The following 12 crystals that contain silicon are listed with their band gaps, as calculated in VASP with G0W0@HSE06. The crystal structures were relaxed beforehand with HSE06. Mean atomic masses are taken from the formulas, not from the calculations.

| crystal | structure | mean atomic mass (u) | band gap (eV) |
|---|---|---|---|
| Li2SiF6 | P321 | 17.3 | 13.84 |
| SiC | zinc blende | 20.0 | 2.51 |
| Li6Si2SnF18 | P3 | 20.7 | 11.93 |
| TiSiO4 | P6_3mc | 23.3 | 7.74 |
| Ti3SiO8 | P3m1 | 25.0 | 6.75 |
| La2MgSiO6 | R-3 | 42.6 | 6.08 |
| HfSiO4 | F-43m | 45.1 | 7.61 |
| SiPbO4 | F-43m | 49.9 | 4.49 |
| Mg2SiPbP4 | I-4 | 51.0 | 1.87 |
| Cd2Si2AsP3 | C2 | 56.1 | 1.99 |
| ZnSiAs2 | I-42d | 60.8 | 1.88 |
| ZrHf2SiC4 | P3m1 | 65.5 | 1.78 |

As a tendency, mean atomic mass is lower in crystals whose band gap is larger. One exception: HfSiO4, with band gap 7.61 eV, has a mean atomic mass of 45.1 u, while SiC, with band gap 2.51 eV, has 20.0 u. So HfSiO4 has the larger band gap but its mean atomic mass is higher. Of the crystals listed, Li2SiF6 has the largest band gap and ZrHf2SiC4 the smallest. For TiSiO4 and HfSiO4, band gap is almost the same (7.74 eV, 7.61 eV), while mean atomic mass is clearly not (23.3 u, 45.1 u).